I computed the minimum optical phonon frequency, formation energy and maximum zone-centre phonon frequency without LO shift of 10 crystals that contain aluminium at the optB86b-vdW level with VASP, and the table below summarizes the values.

\begin{tabular}{lrrr}
\hline
crystal & min. optical phonon at Γ (cm⁻¹) & formation energy (eV/atom) & max. phonon at Γ, no LO shift (cm⁻¹) \\
\hline
LaAlO3 (cubic perovskite) & 158 & -3.6136 & 670.98 \\
Al2PN (P3m1) & 146 & -0.7878 & 638.41 \\
Al4PN3 (P-43m) & 240 & -1.0823 & 583.46 \\
Al2TeSe (R3m) & 55 & -0.5194 & 436.61 \\
TaAl3 (I4/mmm) & 158 & -0.2333 & 352.97 \\
TiAl (WC type) & 179 & -0.2560 & 340.07 \\
TaAl (WC type) & 170 & -0.1764 & 331.61 \\
KNaAl2Ge2 (P4mm) & 54 & -0.2235 & 315.30 \\
AlAgTe2 (I-42d) & 26 & -0.3045 & 307.55 \\
AlAuTe2 (I-42d) & 14 & -0.2302 & 303.80 \\
\hline
\end{tabular}

- I obtain the highest formation energy for TaAl, with −0.1764 eV/atom, and the lowest for LaAlO3, with −3.6136 eV/atom.
- Looking at the maximum zone-centre phonon frequencies without LO shift and formation energies together, a higher maximum zone-centre phonon frequency without LO shift is mostly accompanied by a lower formation energy.
- This does not hold for TaAl3 and AlAgTe2. Although the maximum zone-centre phonon frequency without LO shift of TaAl3 is higher (352.97 cm⁻¹ compared with 307.55 cm⁻¹), its formation energy of −0.2333 eV/atom is higher than the −0.3045 eV/atom of AlAgTe2.